Degree of spin polarisation near the Fermi level and Fermi velocity of crystals that contain platinum

Below are 7 crystals that contain platinum. For each one, the table shows the degree of spin polarisation near the Fermi level and Fermi velocity that come out of our LDA (VWN) calculations in FLEUR. The structures we start from come out of an earlier relaxation with PBE, not with the method used here.

| crystal | degree of spin polarisation (%) | mean Fermi velocity (×10⁵ m/s) |
|---|---|---|
| Ni3Pt (Cu3Au type) | 62.0 | 2.428 |
| CoCu2Pt (Cmmm) | 71.0 | 2.496 |
| CoNiPdPt (Pmmm) | 68.8 | 2.593 |
| NiCuPt2 (P-6m2) | 64.8 | 2.654 |
| Fe2CoPt (R3m) | 60.1 | 2.710 |
| CoPdPtRu (Pmmm) | 12.4 | 2.912 |
| Al2CoPt (P4/mmm) | 0.3 | 4.938 |

Of all these crystals, Al2CoPt shows the lowest degree of spin polarisation near the Fermi level at 0.3 %, while CoCu2Pt reaches 71.0 %, the highest degree of spin polarisation near the Fermi level here. The table shows a clear tendency. Crystals whose Fermi velocity is higher mostly have a degree of spin polarisation near the Fermi level that is lower. Not every pair follows it. CoNiPdPt has a Fermi velocity of 2.593 ×10⁵ m/s and Ni3Pt one of 2.428 ×10⁵ m/s, but the degree of spin polarisation near the Fermi level of CoNiPdPt is 68.8 %, which is higher than the 62.0 % of Ni3Pt. Group the 3 crystals that contain nickel together, and their mean degree of spin polarisation near the Fermi level comes to 65.2 %. The rest come to 36.0 %.